Effective electron mass, band gap, formation energy and volume per atom across crystals that contain oxygen

For this table we took 12 crystals that contain oxygen and ran PBE calculations in VASP to get their effective electron mass, band gap, formation energy and volume per atom.

```
crystal             electron mass (mₑ)  band gap (eV)  formation energy (eV/atom)  volume per atom (Å³)
BiClO (P4/nmm)                     0.4            2.6                     -1.2732                20.439
TaPbAsO6 (P312)                    0.5            1.5                     -1.8661                14.211
Ta2AgHO6 (R3)                      1.3            2.3                     -1.8859                12.925
Sr2I2O (Cmmm)                      0.6            2.5                     -2.0152                31.795
Hf4As2BrClO4 (P1)                  1.0            1.1                     -2.1849                16.482
ZrTiSn2O6 (R3m)                    1.4            2.1                     -2.3743                13.935
Ca2CrWO8 (I-4m2)                   2.3            2.7                     -2.5196                14.902
MgBe3O4 (I-42m)                    0.5            5.7                     -2.6375                 8.139
BaSrHfSnO6 (I-4)                   0.4            3.8                     -2.8145                14.247
CaZrHfPbO6 (F-43m)                 0.4            3.0                     -2.8560                14.250
La3Al2GaO9 (P-3m1)                 0.6            3.4                     -3.0801                11.367
LuScO3 (P-3m1)                     1.2            3.6                     -3.5092                11.984
```

MgBe3O4 stood out with the largest band gap of the set, 5.7 eV, and Hf4As2BrClO4 with the smallest band gap, 1.1 eV. There was a rough trend the other way round: a higher formation energy tended to come with a smaller band gap. An exception we marked was BiClO. Its formation energy of -1.2732 eV/atom was higher than the -2.1849 eV/atom of Hf4As2BrClO4, but its band gap of 2.6 eV came out larger than the 1.1 eV of Hf4As2BrClO4. Calculations of this sort did not show which of these crystals can be made, and some of them have only ever existed on paper.